## Results for films that contain oxygen: electron affinity, ionisation energy and band gap

Calculated values of electron affinity, ionisation energy and band gap are given below for 11 films that contain oxygen. All were obtained with LDA in GPAW. The geometries were taken from an earlier relaxation with PBE.

\begin{tabular}{lrrrrr}
\hline
crystal & crystal structure & film & electron affinity (eV) & ionisation energy (eV) & band gap (eV) \\
\hline
GeO2(0001) & P3\_221 & 7.7 Å & 6.01 & 8.516 & 2.51 \\
HfO2(001) & P2\_1/c & 5.3 Å & 3.47 & 7.444 & 3.98 \\
Al2O3(100) & C2/m & 17.4 Å & 2.96 & 7.172 & 4.21 \\
BeO(100) & P4\_2/mnm & 7.0 Å & 0.39 & 6.973 & 6.58 \\
Ga2O3(0001) & R-3c & 4.5 Å & 4.35 & 6.568 & 2.22 \\
MgTi2O5(001) & Cmcm & 10.1 Å & 4.50 & 6.490 & 1.99 \\
MgGeO3(0001) & R-3 & 18.6 Å & 2.75 & 6.203 & 3.46 \\
MgZnO2(10-10) & R-3m & 3.5 Å & 4.59 & 5.975 & 1.38 \\
Ta2O5(010) & Pmmn & 19.7 Å & 5.05 & 5.958 & 0.91 \\
Be3Se2O(11-20) & – & 11 Å, O at the surface & 1.91 & 5.051 & 3.14 \\
Y2Te2O(11-20) & P-6m2 & 8.0 Å & 3.68 & 4.495 & 0.82 \\
\hline
\end{tabular}

The electron affinity and the band gap tend to move in opposite directions, a larger electron affinity usually being accompanied by a smaller band gap. One departure from this is found for GeO2(0001) compared with Y2Te2O(11-20). The electron affinity is larger for GeO2(0001) (6.01 eV against 3.68 eV), but the band gap is larger (2.51 eV against 0.82 eV). At the ends of the range of the electron affinity stand GeO2(0001) (6.01 eV) and BeO(100) (0.39 eV).